## Defect formation energy and maximum gap near the Fermi level computed for a set of point defects in crystals that contain tellurium

We calculated defect formation energy and maximum gap near the Fermi level for 20 point defects in crystals that contain tellurium. All values come from r2SCAN+rVV10 calculations carried out in the unnamed plane-wave code.

| crystal | crystal structure | defect | defect formation energy (eV) | max. gap near the Fermi level (eV) |
|---|---|---|---|---|
| Pb7TeSeS5 | R3m | Cu interstitial, cell of 43 atoms | 1.3 | 0.6 |
| Sc2Ge2Te5 | P-3m1 | Ge vacancy, cell of 35 atoms | 0.1 | 0.9 |
| MoTeS | Cm | S vacancy (site 3 of 3), cell of 26 atoms | 3.7 | 0.5 |
| BiSb3Te5Se | R3m | Sb vacancy (site 3 of 3), cell of 29 atoms | 2.0 | 0.4 |
| Pb4TeSe3 | Pm-3m | Cu interstitial, cell of 33 atoms | 1.2 | 0.3 |
| WMo2Te4Se2 | P-6m2 | H interstitial, cell of 37 atoms | 0.7 | 0.6 |
| GeBiSbTe4 | R3m | Ge interstitial, cell of 29 atoms | 2.0 | 0.3 |
| Ge2BiSbTe5 | R3m | Ge vacancy (site 2 of 2), cell of 35 atoms | 0.4 | 0.4 |
| LaBiTeO2 | I4mm | Bi-on-La antisite, cell of 25 atoms | 5.7 | 1.2 |
| GeSnTeSe | Pm | Se-on-Ge antisite (next to 1 Se and 2 Te), cell of 32 atoms | 1.1 | 0.2 |
| ZrPtTeS3 | P3m1 | Zr vacancy, cell of 23 atoms | 8.8 | 0.6 |
| Mo2Te3Se | P3m1 | Te vacancy (site 1 of 3), cell of 23 atoms | 2.8 | 0.2 |
| GeBi4Te7 | P-3m1 | Te-on-Bi antisite (site 1 of 2), cell of 36 atoms | 1.5 | 0.6 |
| Ge4SnTe4Se | R3m | Ge vacancy (site 4 of 4), cell of 29 atoms | 0.3 | 0.8 |
| In4TeSeS2 | P3m1 | Se vacancy, cell of 31 atoms | 2.7 | 0.3 |
| GeBi2Te4 | R-3m | Cu interstitial, cell of 29 atoms | 1.1 | 0.5 |
| GaInTeSe | – | Se vacancy, sheet, cell of 35 atoms | 3.6 | 0.5 |
| Ga2In2TeSe3 | R3m | Te-on-Se antisite (site 3 of 3), cell of 32 atoms | 0.4 | 0.4 |
| WMo3Te6Se2 | P3m1 | Se-on-Te antisite (site 5 of 6), cell of 36 atoms | -0.8 | 0.4 |
| MgPbTeSe | R3m | Te-on-Mg antisite, cell of 28 atoms | 3.4 | 0.7 |

In defect formation energy, the table spans from the Se-on-Te antisite in WMo3Te6Se2, at -0.8 eV, up to the Zr vacancy in ZrPtTeS3, at 8.8 eV. Sorting the crystals by maximum gap near the Fermi level does not bring any clear order into their defect formation energies. The defect energies are given for neutral defects, with atoms exchanged with the pure elements.